### Films with (110) faces that contain silicon: mean nearest-neighbour distance and net spin moment per atom

The table below collects the mean nearest-neighbour distance and net spin moment per atom of 17 films with (110) faces that contain silicon, all of them calculated with PBEsol in VASP 6.6.1.

| crystal | crystal structure | film | mean nearest-neighbour distance (Å) | net moment per atom (μB) |
|---|---|---|---|---|
| Fe2NiSi(110) | F-43m | 5.9 Å | 2.369 | 1.153 |
| HfCoIrSi2(110) | Cmme | 9.5 Å | 2.348 | 0.041 |
| CoWSi(110) | – | 8 Å, W at the surface | 2.308 | 0.186 |
| Co5W4Si6(110) | – | 9 Å, W at the surface | 2.305 | 0.070 |
| Mn2RuSi(110) | F-43m | 4.0 Å | 2.415 | 1.506 |
| V2Ni3Pt3Si3Ge(110) | – | 7 Å, V at the surface | 2.358 | 0.172 |
| MnCo2Si(110) | Heusler | 5.9 Å | 2.350 | 1.052 |
| CrCo2Si(110) | Heusler | 5.9 Å | 2.342 | 0.561 |
| CoSi(110) | CsCl type | 5.8 Å | 2.340 | 0.020 |
| CoMoSi(110) | half-Heusler | 7.8 Å | 2.300 | 0.000 |
| Fe2Pt3Si(110) | – | 11 Å, Si at the surface | 2.597 | 1.027 |
| HfCoSi(110) | half-Heusler | 6.1 Å | 2.339 | 0.000 |
| CeAlSi(110) | I4_1md | 4.4 Å | 2.612 | 0.257 |
| Co3Ni2Si10(110) | – | 10 Å, Ni at the surface | 2.295 | 0.037 |
| VNi2RuSi4(110) | – | 8 Å, V at the surface | 2.404 | 0.201 |
| Ti4Co5Si6(110) | – | 9 Å, Ti at the surface | 2.288 | 0.026 |
| FeNi2SiGe2(110) | – | 8 Å, Fe at the surface | 2.325 | 0.508 |

Comparing the mean nearest-neighbour distance with the net spin moment per atom, one finds that the two mostly rise together, a larger mean nearest-neighbour distance going with a larger net spin moment per atom in most of the table. The tendency does not hold everywhere. Compared with FeNi2SiGe2(110), HfCoIrSi2(110) has the larger mean nearest-neighbour distance (2.348 Å against 2.325 Å) but a net spin moment per atom that is smaller, 0.041 μB against 0.508 μB. With respect to mean nearest-neighbour distance, V2Ni3Pt3Si3Ge(110) and MnCo2Si(110) are almost alike, at 2.358 Å and 2.350 Å, yet the net spin moment per atom is 0.172 μB for the one and 1.052 μB for the other. Averaged over the 3 crystals that contain iron, the net spin moment per atom comes to 0.896 μB, compared with 0.295 μB for the remainder.